# Crystals of space group Amm2 and their densities of states near the Fermi level

We report the densities of states near the Fermi level of 14 crystals of space group Amm2. The values were obtained from AM05 calculations in VASP. The crystal structures had been relaxed beforehand with a different method, PBEsol. Unlike the other columns, the mean atomic mass was not calculated but taken from the formula.

| crystal | mean atomic mass (u) | DOS within 0.2 eV of the Fermi level (states/eV per atom) |
|---|---|---|
| Si7C | 26.1 | 0.10 |
| Al5Cu | 33.1 | 0.40 |
| Al5Rh | 39.6 | 0.40 |
| ZrTiSi4 | 41.9 | 0.23 |
| TiNbSi4 | 42.2 | 0.42 |
| HfTiSi4 | 56.4 | 0.23 |
| TiTaSi4 | 56.9 | 0.44 |
| FeCo | 57.4 | 1.69 |
| CoCu | 61.2 | 0.98 |
| CoRh | 80.9 | 1.45 |
| ScTiPt2 | 120.7 | 0.78 |
| LaNbCoAu | 121.9 | 0.88 |
| ScTaPt2 | 154.0 | 0.65 |
| ScPt2W | 154.7 | 0.48 |

The density of states near the Fermi level is highest for FeCo and lowest for Si7C. On the whole, the mean atomic mass and the density of states near the Fermi level rise together, with a higher mean atomic mass mostly matching a higher density of states near the Fermi level. The tendency does not hold for ScPt2W and FeCo. Although ScPt2W has a higher mean atomic mass, 154.7 u compared with 57.4 u, its density of states near the Fermi level of 0.48 states/eV per atom is lower than the 1.69 states/eV per atom of FeCo.